## Minimum direct gaps across crystals of space group Pm that contain nitrogen

Below you'll find 13 crystals of space group Pm that contain nitrogen with their minimum direct gaps. These are calculated values. The method was PBE, run in SIESTA 5.4.2. The structures were not relaxed with the method used here. That step was done with PBEsol. The mean atomic mass is simply taken from the composition.

| crystal | minimum direct gap (eV) | mean atomic mass (u) |
|---|---|---|
| Y2GaBN4 | 1.88 | 39.3 |
| HfSi2N4 | 2.45 | 41.5 |
| HfGe2N4 | 1.57 | 54.3 |
| TiSiGeN4 | 2.31 | 29.2 |
| NbZn2BiN4 | 1.12 | 61.1 |
| Al2GaBN4 | 3.83 | 23.8 |
| GaIn2BN4 | 0.84 | 45.8 |
| Si3GeSn2N8 | 2.16 | 36.2 |
| ZrSiGeN4 | 2.08 | 35.4 |
| SiC2N4 | 2.47 | 15.4 |
| TiSi5N8 | 2.28 | 21.5 |
| HfSi5N8 | 3.04 | 30.8 |
| HfSi4PbN8 | 1.23 | 43.6 |

The minimum direct gap of Al2GaBN4 is the largest here, 3.83 eV. The minimum direct gap of GaIn2BN4 is the smallest, 0.84 eV. Mean atomic mass and minimum direct gap mostly move in opposite directions. Where the mean atomic mass is higher, the minimum direct gap is usually smaller. Against this, HfSi2N4 has a higher mean atomic mass than ZrSiGeN4 (41.5 u against 35.4 u). Its minimum direct gap, 2.45 eV, is larger than that of ZrSiGeN4, 2.08 eV. HfSi5N8 and TiSi5N8 form a further exception. HfSi5N8 has 30.8 u for its mean atomic mass and TiSi5N8 has 21.5 u, so the mean atomic mass of HfSi5N8 is higher. Even so, HfSi5N8 has a minimum direct gap of 3.04 eV, which is larger than the 2.28 eV of TiSi5N8.